We calculated the defect formation energy, maximum atomic spin moment and maximum gap near the Fermi level of 6 gallium vacancies with LDA, using Quantum ESPRESSO, and the results are given below.

```
crystal	crystal structure	defect	defect formation energy (eV)	max. spin moment of an atom (μB)	max. gap near the Fermi level (eV)
Ga3PO7	R3m	Ga vacancy, cell of 32 atoms	10.917	0.435	3.3
Mg2AlGa3O8	Imm2	Ga vacancy (4-fold site), cell of 27 atoms	10.671	0.555	3.0
Ga2O3	R-3c	Ga vacancy, cell of 39 atoms	9.899	0.344	2.9
ScZnGaO4	R3m	Ga vacancy, cell of 27 atoms	8.960	0.266	2.8
MgGaInO4	R3m	Ga vacancy, cell of 27 atoms	9.721	0.494	2.1
GaN	zinc blende	Ga vacancy, cell of 31 atoms	6.402	0.430	1.6
```

The maximum gap near the Fermi level ranged from 1.6 eV for the Ga vacancy in GaN to 3.3 eV for the Ga vacancy in Ga3PO7. Crystals with a higher defect formation energy mostly had a larger maximum gap near the Fermi level as well. This did not hold for the Ga vacancy in MgGaInO4 and the Ga vacancy in ScZnGaO4. The Ga vacancy in MgGaInO4 had a higher defect formation energy (9.721 eV, against 8.960 eV for the Ga vacancy in ScZnGaO4), and yet its maximum gap near the Fermi level was smaller: 2.1 eV against 2.8 eV. The defect formation energy of the Ga vacancy in Ga2O3 (9.899 eV) was close to that of the Ga vacancy in MgGaInO4 (9.721 eV), yet their maximum gap near the Fermi level differed clearly, 2.9 eV against 2.1 eV. The defects carried no charge. Their energies assumed atoms were exchanged with the pure elements.